The table lists the density, volume per atom and formation energy of 8 crystals of three elements, calculated with r2SCAN in the unnamed plane-wave code.

```
crystal	structure	density (g/cm³)	volume per atom (Å³)	formation energy (eV/atom)
LiNb2O5	Pmmn	4.6	12.3	-2.6880
ZnAgF3	cubic perovskite	6.0	12.7	-1.9937
NbAlMo	P3m1	7.3	16.4	-0.2102
GaAlN2	P-4m2	4.7	10.9	-1.1260
Ta3NbB4	Pm-3m	11.7	12.1	-0.7114
TiNbPd14	Cmmm	11.3	15.0	-0.3497
LaCoO3	cubic perovskite	7.4	11.1	-2.4997
Ti2AlW	P4_2/mmc	8.0	15.9	-0.1534
```

In most cases, the crystal with the larger volume per atom also has the higher formation energy. An exception: the volume per atom of LiNb2O5 is larger than that of GaAlN2 (12.3 Å³ against 10.9 Å³), but its formation energy is lower (-2.6880 eV/atom against -1.1260 eV/atom). The largest volume per atom belongs to NbAlMo, at 16.4 Å³. The smallest belongs to GaAlN2, at 10.9 Å³.